Here are 10 crystals of four elements with their maximum zone-centre phonon frequency without LO shift, density and Young's modulus, all calculated with PET-OMat-S in UPET.

```
crystal      structure  max. phonon at Γ, no LO shift (cm⁻¹)  density (g/cm³)  Young's modulus (GPa)
ZrSi5SnC5           P3                                 721.5              4.5                  167.3
Ga2In2SbP3        Amm2                                 313.0              4.7                   76.4
In4Sb2AsP           P1                                 278.7              5.2                   56.9
Pt2WSnS8          C2/m                                 331.5              5.9                   59.3
ZrNbSiC            R3m                                 593.3              6.1                  104.4
Zr2MnMoB8         Pmmm                                 807.8              6.3                  454.1
Ni3MoSi2Ge2         Pm                                 374.8              7.1                  122.8
Ta2FeBiO8           Cm                                 810.8              8.0                  170.5
KEuPt2As2        P-3m1                                 210.9              8.1                   46.2
Co2Pt2SiGe3         Pm                                 375.9             10.7                  180.6
```

As a rule, though not a strict one, a crystal with a higher Young's modulus also has a higher maximum zone-centre phonon frequency without LO shift. Co2Pt2SiGe3 and ZrSi5SnC5 go against this: Co2Pt2SiGe3 has the higher Young's modulus (180.6 GPa against 167.3 GPa), yet its maximum zone-centre phonon frequency without LO shift is lower, 375.9 cm⁻¹ against 721.5 cm⁻¹. Averaged over the crystals that contain zirconium, 3 in all, the Young's modulus is 241.9 GPa. For the rest it is 101.8 GPa. Of all the crystals here, Zr2MnMoB8 comes out with the highest Young's modulus (454.1 GPa), while KEuPt2As2 has the lowest (46.2 GPa).